# Band gap, surface energy and electron affinity across films that contain aluminium

Here are 8 films that contain aluminium, each with its band gap, surface energy and electron affinity. The numbers come from calculations with PBEsol, run in GPAW.

| crystal | crystal structure | film | band gap (eV) | surface energy (J/m²) | electron affinity (eV) |
|---|---|---|---|---|---|
| AlGeP(11-20) | P3m1 | 3.9 Å | 1.091 | 0.82 | 4.23 |
| AlB2Sb2As(11-20) | P3m1 | 3.8 Å | 1.025 | 0.81 | 4.11 |
| AlIn2AsP2(11-20) | P3m1 | 8.2 Å | 1.205 | 0.65 | 4.08 |
| AlSb(110) | zinc blende | 4.4 Å | 1.361 | 0.54 | 3.81 |
| Al2CS(11-20) | P3m1 | 8.6 Å | 1.327 | 1.22 | 3.43 |
| AlN(110) | rock salt | 15.7 Å | 1.235 | 3.40 | 3.34 |
| AlBN2(100) | Pmn2_1 | 4.2 Å | 2.227 | 1.54 | 3.06 |
| ScAlN2(010) | Pmmn | 4.4 Å | 1.433 | 1.18 | 2.49 |

Of all the crystals here, AlGeP(11-20) has the largest electron affinity, at 4.23 eV. ScAlN2(010) has the smallest, at 2.49 eV. Look down the table, and a pattern appears. A larger electron affinity generally goes with a smaller band gap. Compare AlSb(110) with AlN(110). The electron affinity is 3.81 eV for AlSb(110) and 3.34 eV for AlN(110). The band gap is 1.361 eV for AlSb(110) and 1.235 eV for AlN(110). So AlSb(110) has the larger electron affinity but the larger band gap. The mean electron affinity comes to 2.96 eV for the 3 crystals that contain nitrogen. It comes to 3.93 eV for all the others.